**Calculated volume per atom and density of crystals of space group P-6m2 that contain arsenic**

The volume per atom and density given here for 17 crystals of space group P-6m2 that contain arsenic are calculated values (PBE, VASP). Values of the mean atomic mass were obtained from the formula, not from the calculations.

```
crystal    volume per atom (Å³)  mean atomic mass (u)  density (g/cm³)
La2SbAs3                   26.1                 104.1             6.61
GaSnAs                     23.7                  87.8             6.14
Ga4SbAs                    22.7                  79.3             5.79
As3Se2                     22.3                  76.5             5.71
In2BAs3                    23.3                  77.5             5.54
As5S                       20.6                  67.8             5.47
Ga2As                      22.3                  71.5             5.32
CsAgAs                     33.8                 105.2             5.17
AlAs5                      23.5                  66.9             4.72
Sc2As3Se3                  25.1                  68.9             4.56
Sn5As3                     39.8                 102.3             4.26
Al2BAs2                    17.4                  42.9             4.11
Ga3As                      29.9                  71.0             3.94
Ba2AsTe                    50.9                 119.3             3.90
Al2B2As                    14.2                  30.1             3.52
AlGa2As3                   31.5                  65.2             3.44
CaAs2O5                    16.4                  33.7             3.42
```

The volume per atom ranges from 14.2 Å³ for Al2B2As to 50.9 Å³ for Ba2AsTe. In general, the mean atomic mass is higher where the volume per atom is larger. An exception is AlGa2As3: its volume per atom is larger than that of Ga4SbAs (31.5 Å³ against 22.7 Å³), yet its mean atomic mass is lower (65.2 u against 79.3 u). The same deviation occurs for AlAs5 relative to As3Se2. The larger volume per atom belongs to AlAs5 (23.5 Å³ vs. 22.3 Å³), but its mean atomic mass is lower (66.9 u vs. 76.5 u). The mean volume per atom is 18.3 Å³ over the 3 entries that contain boron and 27.8 Å³ over all other entries. Volumes calculated with PBE tend to exceed measured values slightly, so the densities are slightly underestimated.